Lattice parameter a, density and band gap of crystals of space group P31m that contain sulfur

Each row gives one of 13 crystals of space group P31m that contain sulfur, with the lattice parameter a, density and band gap calculated with PBE+D3(BJ) in VASP.

```
crystal,a (Å),density (g/cm³),band gap (eV)
Ga3In9Te2Se9S,6.92,5.385,0.247
GaIn3TeSe2S,6.90,5.197,0.383
Ga6In6Te5SeS6,6.80,5.062,0.000
Ga6In6Te2Se9S,6.79,5.234,0.356
Ga3In9TeSe6S5,6.78,5.017,0.578
Ga6In6TeSe9S2,6.73,5.127,0.537
Al4Te2SeS,6.67,3.710,0.870
Ga6In6TeSe5S6,6.63,4.898,0.503
Al4TeSe2S,6.51,3.477,1.075
Pt3Se5S,6.47,9.580,0.000
Hf6Te5SeS6,6.40,7.439,0.000
Hf3TeSe2S3,6.38,7.090,0.241
Ge2SnSe3S3,6.22,5.010,0.253
```

Where the band gap is larger, the density is usually lower. Compared with Ga6In6Te5SeS6, Ga3In9Te2Se9S has the larger band gap (0.247 eV against 0.000 eV) and still the higher density (5.385 g/cm³ against 5.062 g/cm³).

A further exception: Ga6In6TeSe9S2 has a larger band gap than Ge2SnSe3S3 (0.537 eV against 0.253 eV), while the density of Ga6In6TeSe9S2 (5.127 g/cm³) is higher than that of Ge2SnSe3S3 (5.010 g/cm³). At 9.580 g/cm³, the density of Pt3Se5S is the highest in the table. That of Al4TeSe2S, at 3.477 g/cm³, is the lowest.